## Crystals of space group Imma that contain oxygen compared by band gaps

Here we compare band gaps for 13 crystals of space group Imma that contain oxygen. The values come from calculations with PBE, run in Quantum ESPRESSO. The calculations do not give the mean atomic mass. It follows directly from the formula.

| crystal | mean atomic mass (u) | band gap (eV) |
|---|---|---|
| GaInCuO4 | 44.6 | 0.00 |
| MgV2O4 | 27.2 | 0.00 |
| In2CO | 64.4 | 0.00 |
| LiNbFeO4 | 31.4 | 0.00 |
| LiMnFeO4 | 26.0 | 0.00 |
| PdPbO2 | 86.4 | 0.00 |
| BaPbO3 | 78.5 | 0.20 |
| BaSnO3 | 60.8 | 0.45 |
| Y2BiSbO7 | 56.4 | 2.75 |
| BaZrO3 | 55.3 | 3.19 |
| LaGaO3 | 51.3 | 3.21 |
| CaMgO2 | 24.1 | 3.57 |
| YAlO3 | 32.8 | 4.42 |

Compare mean atomic mass with band gap. No clear pattern emerges in this table. A known pattern: band gaps from PBE are usually smaller than in measurements.